### Lattice thermal conductivity at 300 K, elastic constant C11, elastic constant C13 and entropy at 298 K in a set of crystals that contain mercury

Here we have calculated the lattice thermal conductivity at 300 K, elastic constant C11, elastic constant C13 and entropy at 298 K for 10 crystals that contain mercury, using PBEsol as the method and VASP as the program, and collected the results in a table.

| crystal | lattice thermal conductivity at 300 K (W/(m K)) | C11 (GPa) | C13 (GPa) | entropy at 298 K (J/(K·mol of atoms)) |
|---|---|---|---|---|
| CaHgO2 (R-3m) | 15.45 | 95.11 | 57 | 27.47 |
| Al2HgTe4 (I-4) | 1.82 | 44.88 | 25 | 41.97 |
| MgHgSe2 (P3m1) | 2.07 | 70.13 | 35 | 41.97 |
| Cs2HgO2 (I4/mmm) | 1.11 | 30.16 | 21 | 44.11 |
| K4HgP2 (R-3m) | 1.18 | 31.84 | 8 | 43.33 |
| ZnHgS2 (P-4m2) | 3.52 | 105.79 | 60 | 36.31 |
| HgCdTe2 (P-4m2) | 1.95 | 64.53 | 36 | 50.30 |
| CdHgS2 (P-4m2) | 2.05 | 89.66 | 55 | 39.93 |
| Cd3HgS4 (P-4m2) | 2.57 | 90.77 | 55 | 38.07 |
| K2HgO2 (I4/mmm) | 2.79 | 43.83 | 21 | 34.59 |

Reading down the column, we find that the lattice thermal conductivity at 300 K is highest for CaHgO2, at 15.45 W/(m K), and lowest for Cs2HgO2, at 1.11 W/(m K). There is a clear inverse trend between the lattice thermal conductivity at 300 K and the entropy at 298 K. On the whole, the crystals with a higher lattice thermal conductivity at 300 K show a lower entropy at 298 K.

The comparison of HgCdTe2 with K4HgP2 goes against the trend. Although HgCdTe2 has the higher lattice thermal conductivity at 300 K of the two, 1.95 W/(m K) rather than 1.18 W/(m K), its entropy at 298 K is higher: 50.30 J/(K·mol of atoms) against 43.33 J/(K·mol of atoms). It can also help to split the table into groups. The 3 crystals that contain oxygen have a mean lattice thermal conductivity at 300 K of 6.45 W/(m K), while the rest have a mean of 2.17 W/(m K).